**Crystals of space group Cm that contain carbon: density, mean nearest-neighbour distance and formation energy**

For 12 crystals of space group Cm that contain carbon, density, mean nearest-neighbour distance and formation energy were calculated with r2SCAN using the unnamed plane-wave code. The results are given below. Unlike the other quantities, the mean atomic mass requires no calculation of the crystal. It is fixed by the formula.

| crystal | density (g/cm³) | mean atomic mass (u) | mean nearest-neighbour distance (Å) | formation energy (eV/atom) |
|---|---|---|---|---|
| Hf3W3C5 | 14.197 | 104.28 | 2.1244 | -0.562 |
| Ta3Nb4VC5N3 | 10.077 | 66.72 | 2.1890 | -0.665 |
| Ta3Nb4VC6N2 | 9.956 | 66.59 | 2.1911 | -0.522 |
| Zr2NbCN2 | 6.810 | 52.56 | 2.1806 | -1.090 |
| Ti6TaVC4 | 6.032 | 47.26 | 2.0731 | -0.724 |
| SiSnC2 | 5.502 | 42.70 | 1.9551 | 0.215 |
| GeC | 5.844 | 42.32 | 1.8066 | 0.717 |
| Si3Ge2C | 3.905 | 40.25 | 2.1056 | 0.230 |
| Si6SnC3 | 3.871 | 32.33 | 1.9371 | 0.497 |
| Si5Ge2C5 | 3.075 | 28.81 | 1.8332 | 0.544 |
| Si3Ge2C7 | 3.832 | 26.13 | 1.7140 | 0.571 |
| SiC11 | 3.443 | 13.35 | 1.5627 | 0.297 |

Of all entries, Ta3Nb4VC6N2 has the largest mean nearest-neighbour distance, 2.1911 Å, and SiC11 the smallest, 1.5627 Å. The data show a tendency for a larger mean nearest-neighbour distance to go with a higher mean atomic mass. Ta3Nb4VC6N2 and Hf3W3C5 deviate from this tendency. Ta3Nb4VC6N2 has the larger mean nearest-neighbour distance of the two (2.1911 Å against 2.1244 Å), yet its mean atomic mass is lower than that of Hf3W3C5 (66.59 u against 104.28 u). The mean nearest-neighbour distance is almost equal for Hf3W3C5 (2.1244 Å) and Si3Ge2C (2.1056 Å). The mean atomic mass, however, differs clearly: 104.28 u against 40.25 u.